The table below lists the mean nearest-neighbour distance, ionisation energy, electron affinity and minimum direct gap of 16 films with (010) faces, all calculated with PBEsol in Quantum ESPRESSO.

| crystal | crystal structure | film | mean nearest-neighbour distance (Å) | ionisation energy (eV) | electron affinity (eV) | minimum direct gap (eV) |
|---|---|---|---|---|---|---|
| ZrTiO4(010) | P2_1/m | 5.4 Å | 1.86 | 7.4 | 3.9 | 3.5 |
| PbCl2(010) | Pnma | 6.7 Å | 2.79 | 7.2 | 4.5 | 2.7 |
| HfSiO4(010) | Cmmm | 9.8 Å | 1.85 | 6.8 | 5.7 | 1.2 |
| TaVO5(010) | P2_1/m | 7.4 Å | 1.77 | 6.6 | 4.9 | 1.8 |
| ZnCdO2(010) | Cm | 5.1 Å | 1.96 | 5.9 | 4.8 | 1.1 |
| MgGeN2(010) | Pna2_1 | 13.3 Å | 1.89 | 5.5 | 3.3 | 2.2 |
| GaAl3N4(010) | Cm | 4.7 Å | 1.83 | 5.5 | 3.6 | 1.8 |
| Cd3HgTe4(010) | Cm | 11.5 Å | 2.78 | 5.2 | 4.1 | 1.2 |
| Al3GaIn2As3P3(010) | Cm | 6.1 Å | 2.40 | 5.2 | 4.8 | 0.5 |
| AlIn5As6(010) | Cm | 12.8 Å | 2.56 | 4.9 | 4.2 | 0.7 |
| Ti2N2O(010) | Cmc2_1 | 6.0 Å | 1.80 | 4.8 | 2.7 | 2.2 |
| Pb2TeS(010) | C2/m | 17.6 Å | 2.86 | 4.7 | 3.9 | 0.8 |
| ScAlCu2O4(010) | C2/m | 6.1 Å | 1.84 | 4.5 | 2.6 | 2.0 |
| Mg3ZnO4(010) | C2/m | 4.5 Å | 2.03 | 4.3 | 3.6 | 0.7 |
| Y2Sc2InN5(010) | Immm | 4.7 Å | 2.20 | 3.6 | 2.6 | 1.0 |
| SrCa3O4(010) | C2/m | 5.2 Å | 2.32 | 3.2 | 1.8 | 1.4 |

Among these crystals, HfSiO4(010) has the largest electron affinity (5.7 eV). The smallest value, 1.8 eV, is found for SrCa3O4(010). Next, compare ionisation energy and electron affinity. In this table, a higher ionisation energy usually goes along with a larger electron affinity.

Looking closely, ZrTiO4(010) and Al3GaIn2As3P3(010) do not fit the pattern. The ionisation energy is 7.4 eV for ZrTiO4(010) and 5.2 eV for Al3GaIn2As3P3(010), while the electron affinity is 3.9 eV for ZrTiO4(010) and 4.8 eV for Al3GaIn2As3P3(010), so the electron affinity of ZrTiO4(010) is smaller. Another counterexample comes from MgGeN2(010) and AlIn5As6(010). If you look at the ionisation energy, MgGeN2(010) has the higher value (5.5 eV against 4.9 eV). Now look at the electron affinity. Here MgGeN2(010) has 3.3 eV and AlIn5As6(010) has 4.2 eV, so the electron affinity of MgGeN2(010) is smaller than that of AlIn5As6(010). Here is another way to group the data. Taking only the 4 crystals that contain nitrogen, the mean electron affinity is 3.0 eV. All the others give 4.1 eV.